### Density of states near the Fermi level and defect formation energy of point defects in crystals that contain palladium

We calculate the density of states near the Fermi level and defect formation energy of 14 point defects in crystals that contain palladium. We use PBE and run the calculations in Quantum ESPRESSO 7.5. The table below shows the results.

\begin{tabular}{lrrrr}
\hline
crystal & crystal structure & defect & DOS within 0.4 eV of the Fermi level (states/eV per atom) & defect formation energy (eV) \\
\hline
PdPt2IrSi4 & Pm & Pd vacancy, +2\% biaxial strain in the (001) plane, cell of 31 atoms & 0.26 & 2.2 \\
Pd3PtSiGe3 & Pm & Ge interstitial, cell of 33 atoms & 0.31 & 3.1 \\
CdPd5As & P4/mmm & Cd interstitial, cell of 29 atoms & 0.31 & 0.8 \\
PdRuSi4 & R-3m & Si-on-Ru antisite, cell of 24 atoms & 0.35 & 1.8 \\
LaPd2As2 & I4/mmm & La interstitial, cell of 26 atoms & 0.38 & 2.8 \\
InPd & P4/mmm & In vacancy, +1\% biaxial strain in the (001) plane, cell of 31 atoms & 0.39 & 1.2 \\
Au3Pd & Cu3Au type & Pd interstitial, cell of 33 atoms & 0.40 & 4.1 \\
PdPtSi & half-Heusler & Pt vacancy, cell of 23 atoms & 0.42 & 2.0 \\
SrPd2 & cubic Laves & Pd vacancy, cell of 23 atoms & 0.44 & 1.7 \\
Pd2PbAs2 & P4/nmm & Pb vacancy, cell of 29 atoms & 0.48 & 0.8 \\
Sr2Pd4SbAs2P & P4mm & Sr vacancy (17-fold site), cell of 29 atoms & 0.51 & 3.2 \\
SrPd2Ge2 & I4/mmm & Pd vacancy, cell of 24 atoms & 0.55 & 1.5 \\
PdSe2 & Pa-3 & Se vacancy, cell of 23 atoms & 0.60 & 1.0 \\
MnPdAs & P-62m & Mn-on-As antisite (next to 6 Mn and 3 Pd), cell of 27 atoms & 0.63 & 2.0 \\
\hline
\end{tabular}

The Pd vacancy in PdPt2IrSi4 shows the lowest density of states near the Fermi level, 0.26 states/eV per atom. The Mn-on-As antisite in MnPdAs shows the highest, 0.63 states/eV per atom. Compare the density of states near the Fermi level with the defect formation energy. No clear trend links them in this set. Group the crystals. Those that contain silicon (4 of them) average 0.33 states/eV per atom in density of states near the Fermi level. The remaining ones average 0.47 states/eV per atom. Here the defects are neutral. We give their energies for atoms exchanged with the pure elements.